Calculations with PBE in Quantum ESPRESSO gave the band gap and surface energy of 9 films with (11-20) faces. The table shows the results.

```
crystal            crystal structure   film  band gap (eV)  surface energy (J/m²)
WMoN2(11-20)                P6_3/mmc  5.7 Å            0.0                    2.3
MoSiC2(11-20)                    R3m  9.3 Å            0.0                    1.8
CdSnP2(11-20)                    R3m  8.5 Å            0.6                    0.5
Ga2In3As4P(11-20)                R3m  4.2 Å            1.6                    0.4
CaAl2Ge2(11-20)                P-3m1  4.2 Å            0.8                    0.8
ScN(11-20)                  P6_3/mmc  5.5 Å            1.1                    1.4
TiS(11-20)                   WC type  4.9 Å            0.0                    1.5
Y3C2I(11-20)                   P-3m1  5.6 Å            0.0                    1.3
MgHgS2(11-20)                    R3m  8.3 Å            1.7                    0.3
```

There is an inverse trend between the band gap and the surface energy. Crystals with a larger band gap mostly show a lower surface energy. An exception is ScN(11-20). Its band gap of 1.1 eV is larger than the 0.6 eV of CdSnP2(11-20). Its surface energy of 1.4 J/m² is higher than the 0.5 J/m² of CdSnP2(11-20).